## Mean nearest-neighbour distance, formation energy and density of crystals that contain germanium

Calculated values (LDA, SIESTA) of the mean nearest-neighbour distance, formation energy and density for 12 crystals that contain germanium follow. The formula alone determines the mean atomic mass given in the table.

| crystal | structure | mean nearest-neighbour distance (Å) | formation energy (eV/atom) | density (g/cm³) | mean atomic mass (u) |
|---|---|---|---|---|---|
| Ni2Pt4Ge3 | Amm2 | 2.4515 | -0.2756 | 14.70 | 123.96 |
| Ge3Pb | P-4m2 | 2.5505 | 0.1911 | 6.59 | 106.27 |
| Ta4Ge3Sn2C3 | P3m1 | 2.2741 | 0.5442 | 9.56 | 101.26 |
| Co2Pt2SiGe3 | Pm | 2.3586 | -0.4316 | 11.19 | 94.25 |
| Ti2PdPtSiGe | Pmm2 | 2.5111 | -0.8081 | 8.34 | 82.99 |
| ZnAg2GeSe2S2 | Fmm2 | 2.3597 | -0.2933 | 5.36 | 71.98 |
| CoGe | P6_3/mmc | 2.2726 | 0.2852 | 7.09 | 65.78 |
| MoSiGe | I4mm | 2.6120 | -0.3635 | 7.81 | 65.55 |
| ZnGeAsP | I2_12_12_1 | 2.3678 | -0.0998 | 4.84 | 60.98 |
| GeS | rock salt | 2.6700 | -0.4374 | 4.57 | 52.34 |
| SiGe5C4 | Cm | 1.9982 | 0.4244 | 5.57 | 43.93 |
| Si4GeC | C222_1 | 2.0708 | 0.0927 | 3.37 | 32.83 |

Crystals with a higher mean atomic mass mostly have a higher density as well. An exception: Ge3Pb, with mean atomic mass 106.27 u, has a density of 6.59 g/cm³, while Ti2PdPtSiGe, with mean atomic mass 82.99 u, has 8.34 g/cm³. So Ge3Pb has the higher mean atomic mass, but its density is lower.

More room per atom (26.78 Å³ for Ge3Pb, 16.52 Å³ for Ti2PdPtSiGe) makes Ge3Pb the less dense of the two, even though its atoms are heavier. One more exception: for ZnAg2GeSe2S2 the mean atomic mass is higher than for MoSiGe, 71.98 u compared with 65.55 u, but the density is lower, 5.36 g/cm³ compared with 7.81 g/cm³. ZnAg2GeSe2S2 is less dense than MoSiGe although its atoms are heavier. The reason is that they take up more room: 22.31 Å³ against 13.95 Å³ per atom. The mean density is 11.41 g/cm³ among the 3 crystals that contain platinum and 6.08 g/cm³ among the rest. Of all entries, Ni2Pt4Ge3 has the highest density, at 14.70 g/cm³, and Si4GeC the lowest, at 3.37 g/cm³.